Tellurium-doped crystals compared by distance to the site's neighbours, maximum gap near the Fermi level and change in volume per atom

For 16 tellurium-doped crystals, distance to the site's neighbours, maximum gap near the Fermi level and change in volume per atom were computed using PBE+D3(BJ) in VASP 6.6.1, and the results are collected below.

| crystal | crystal structure | defect | mean distance to neighbours (Å) | max. gap near the Fermi level (eV) | change in volume (%) |
|---|---|---|---|---|---|
| LuIO | P4/nmm | Te-doped, cell of 24 atoms | 3.755 | 2.5 | −0.65 |
| ZrHfCl8 | P2 | Te-doped, cell of 30 atoms | 2.928 | 1.5 | 1.87 |
| BiSbSe2I2 | Pmn2_1 | Te-doped, cell of 24 atoms | 2.948 | 1.2 | 1.54 |
| WSeS | R3m | Te-doped, cell of 36 atoms | 2.697 | 0.8 | 2.30 |
| WSe2 | P6_3/mmc | Te-doped, cell of 24 atoms | 2.706 | 0.8 | 1.57 |
| W3MoSe8 | Pmm2 | Te-doped, cell of 24 atoms | 2.706 | 0.8 | 1.57 |
| CdHgI4 | P-4m2 | Te-doped, cell of 24 atoms | 2.779 | 0.8 | −1.12 |
| MoS2 | P6_3/mmc | Te-doped, cell of 24 atoms | 2.693 | 0.7 | 2.93 |
| NbCl4 | C2/m | Te-doped, cell of 30 atoms | 2.691 | 0.6 | 2.09 |
| PtSnS4 | P2/m | Te-doped, cell of 24 atoms | 2.800 | 0.6 | 2.83 |
| Hf3SeS5 | P3m1 | Te-doped, cell of 36 atoms | 2.861 | 0.5 | 2.15 |
| BiI | C2/m | Te-doped, cell of 24 atoms | 2.959 | 0.4 | −1.65 |
| ZrHfSeS3 | P3m1 | Te-doped, cell of 24 atoms | 2.883 | 0.4 | 3.12 |
| Sn4Se7S | P3m1 | Te-doped, cell of 36 atoms | 2.901 | 0.3 | 0.88 |
| CdHgI2Br2 | P-4m2 | Te-doped, cell of 24 atoms | 2.775 | 0.3 | −0.68 |
| HfSeS | P3m1 | Te-doped, cell of 36 atoms | 2.868 | 0.2 | 2.14 |

For these entries, change in volume per atom and maximum gap near the Fermi level appear unrelated.